Table of minimum direct gap, effective electron mass and effective hole mass for crystals that contain strontium

All values in the table were calculated with WC in FLEUR and give the minimum direct gap, effective electron mass and effective hole mass of 9 crystals that contain strontium. Structural relaxation was carried out beforehand with r2SCAN.

| crystal | structure | minimum direct gap (eV) | electron mass (mₑ) | hole mass (mₑ) |
|---|---|---|---|---|
| Sr2AuP | Heusler | 0.9 | 0.142 | 0.2 |
| Sr2CaTe3 | P-3m1 | 2.4 | 0.353 | 0.3 |
| Sr2CaSe3 | P-3m1 | 2.7 | 0.386 | 0.4 |
| Sr2CaO3 | P-3m1 | 3.4 | 0.527 | 0.8 |
| SrAgSCl | P4/nmm | 1.1 | 0.262 | 0.8 |
| Sr2AlSbO6 | Fm-3m | 2.3 | 0.300 | 0.9 |
| Sr2GaSbO6 | Fm-3m | 1.1 | 0.196 | 1.0 |
| Sr2HfGeO6 | Fm-3m | 4.5 | 0.364 | 1.2 |
| Sr2YSbO6 | Fm-3m | 3.7 | 0.358 | 1.3 |

A larger minimum direct gap mostly goes with a larger effective electron mass. Against this tendency, Sr2HfGeO6 has a larger minimum direct gap than Sr2CaO3 (4.5 eV and 3.4 eV) and still a smaller effective electron mass (0.364 mₑ and 0.527 mₑ).

The 5 crystals that contain oxygen have a mean minimum direct gap of 3.0 eV, the others one of 1.8 eV. Sr2HfGeO6 has the largest minimum direct gap in the table (4.5 eV), and Sr2AuP has the smallest minimum direct gap (0.9 eV).